### Crystals of two elements: density of states at the Fermi level and Fermi velocity

We calculated the density of states at the Fermi level and Fermi velocity of 9 crystals of two elements with optB88-vdW. The calculations were run in VASP. The results are in the table. The crystal structures were relaxed with PBE before these calculations. Unlike the other columns, the mean atomic mass is not calculated. It is taken from the formula.

| crystal | structure | DOS at the Fermi level (states/eV per atom) | mean Fermi velocity (×10⁵ m/s) | mean atomic mass (u) |
|---|---|---|---|---|
| AuSn | NiAs type | 0.325 | 11.8 | 158 |
| HfN | WC type | 0.900 | 3.1 | 96 |
| CuSn | NiAs type | 0.324 | 11.5 | 91 |
| FeCo | CsCl type | 0.861 | 3.1 | 57 |
| CoSn | NiAs type | 0.789 | 4.5 | 89 |
| MoN | WC type | 0.557 | 6.2 | 55 |
| ZrN | WC type | 0.916 | 2.8 | 53 |
| RhSn | NiAs type | 0.358 | 8.0 | 111 |
| PtSn | NiAs type | 0.391 | 9.3 | 157 |

In most cases, a higher density of states at the Fermi level goes with a lower Fermi velocity. There may be exceptions. An exception is AuSn. Its density of states at the Fermi level is higher than that of CuSn, at 0.325 states/eV per atom against 0.324 states/eV per atom. Its Fermi velocity is higher, though, at 11.8 ×10⁵ m/s against 11.5 ×10⁵ m/s. In the table, the density of states at the Fermi level ranges from 0.324 states/eV per atom for CuSn to 0.916 states/eV per atom for ZrN. So ZrN has the highest density of states at the Fermi level and CuSn the lowest density of states at the Fermi level.